### Calculated minimum direct gaps of crystals that contain gallium

The table lists the minimum direct gaps of 9 crystals that contain gallium, calculated with r2SCAN+rVV10 in VASP. The crystal structures were relaxed beforehand with a different method, r2SCAN. The mean atomic mass is given for reference. It comes from the formula, not from the calculations.

| crystal | structure | mean atomic mass (u) | minimum direct gap (eV) |
|---|---|---|---|
| Sc4GaN5 | R-3m | 32 | 1.720 |
| Sc2Ga2InN5 | Immm | 41 | 2.012 |
| ZnAlGaS4 | I-4 | 41 | 3.479 |
| AlGaIn2O6 | Cm | 42 | 2.541 |
| ZnGa2S4 | I-4 | 48 | 2.904 |
| AlGaIn2P4 | Cm | 56 | 1.649 |
| GaIn3N4 | P3m1 | 59 | 0.245 |
| AlGa4In3As8 | Pm | 78 | 0.289 |
| GaCuHg2S4 | I-4 | 83 | 0.163 |

The minimum direct gap ranges from 0.163 eV for GaCuHg2S4 to 3.479 eV for ZnAlGaS4. Crystals with a larger minimum direct gap mostly have a lower mean atomic mass. ZnGa2S4 departs from the tendency relative to Sc4GaN5: a larger minimum direct gap (2.904 eV against 1.720 eV) with a higher mean atomic mass (48 u against 32 u).